The table below lists the longitudinal speed of sound, estimated Vickers hardness and volume per atom of 8 crystals that contain gallium, all calculated with SevenNet-l3i5 in SevenNet.

```json
[
  {"crystal": "Ga3AlN4", "structure": "Pm", "longitudinal speed of sound (km/s)": 7.629, "estimated Vickers hardness (GPa)": 15, "volume per atom (Å³)": 11.4},
  {"crystal": "AlGa4InN6", "structure": "P3m1", "longitudinal speed of sound (km/s)": 6.932, "estimated Vickers hardness (GPa)": 13, "volume per atom (Å³)": 12.2},
  {"crystal": "AlGa5AsN5", "structure": "Cm", "longitudinal speed of sound (km/s)": 6.227, "estimated Vickers hardness (GPa)": 9, "volume per atom (Å³)": 13.1},
  {"crystal": "Al2Ga2AsP3", "structure": "Fmm2", "longitudinal speed of sound (km/s)": 6.020, "estimated Vickers hardness (GPa)": 6, "volume per atom (Å³)": 21.4},
  {"crystal": "GaIn5N6", "structure": "R3", "longitudinal speed of sound (km/s)": 5.593, "estimated Vickers hardness (GPa)": 8, "volume per atom (Å³)": 15.3},
  {"crystal": "GaB2As3", "structure": "P3m1", "longitudinal speed of sound (km/s)": 5.020, "estimated Vickers hardness (GPa)": 6, "volume per atom (Å³)": 16.2},
  {"crystal": "Ga4InAs5", "structure": "Imm2", "longitudinal speed of sound (km/s)": 4.294, "estimated Vickers hardness (GPa)": 4, "volume per atom (Å³)": 24.9},
  {"crystal": "Ga4Sb2AsP", "structure": "Pm", "longitudinal speed of sound (km/s)": 4.112, "estimated Vickers hardness (GPa)": 4, "volume per atom (Å³)": 25.6}
]
```

The estimated Vickers hardness and the volume per atom tend to move in opposite directions: where the estimated Vickers hardness is higher, the volume per atom is mostly smaller. The volume per atom is largest for Ga4Sb2AsP, at 25.6 Å³, and smallest for Ga3AlN4, at 11.4 Å³.